### Crystals that contain tantalum: mean nearest-neighbour distance and formation energy

We consider 13 crystals that contain tantalum. Their mean nearest-neighbour distance and formation energy, given in the table, are results of r2SCAN calculations carried out in VASP. The mean atomic mass in the table is not a result of the calculations. It follows directly from the chemical formula.

| crystal | structure | mean atomic mass (u) | mean nearest-neighbour distance (Å) | formation energy (eV/atom) |
|---|---|---|---|---|
| Ta2WSi4Ge | Pmm2 | 91.3 | 2.61 | 0.126 |
| TaCr2 | P6_3/mmc | 95.0 | 2.54 | 0.081 |
| TaV2 | cubic Laves | 94.3 | 2.66 | −0.120 |
| TaMoSiC | R3m | 79.2 | 2.28 | −0.209 |
| TaP | rock salt | 106.0 | 2.52 | −0.463 |
| ZrTiTaNiSi4 | Pm | 61.4 | 2.41 | −0.514 |
| Ta4FeTe4Se4 | F-43m | 123.5 | 2.55 | −0.591 |
| HfTaSi | Ima2 | 129.2 | 2.65 | −0.685 |
| Ta2Nb2VN5 | P-6m2 | 66.9 | 2.19 | −1.335 |
| Zr2TaNbN4 | Cm | 64.0 | 2.22 | −1.602 |
| TaNbBi2O8 | P2/c | 68.3 | 1.94 | −2.249 |
| NaSrTa2O6 | Cmmm | 56.9 | 2.13 | −3.066 |
| TiTaO4 | Cmmm | 48.8 | 2.00 | −3.151 |

Among these crystals, TaV2 has the largest mean nearest-neighbour distance and TaNbBi2O8 the smallest. On the whole, crystals with a higher mean atomic mass also have a larger mean nearest-neighbour distance. Consider, as a counterexample, TaP and Ta2WSi4Ge. The mean atomic mass is 106.0 u for TaP and 91.3 u for Ta2WSi4Ge, whereas the mean nearest-neighbour distance is 2.52 Å and 2.61 Å, so the mean nearest-neighbour distance of TaP is smaller despite its higher mean atomic mass.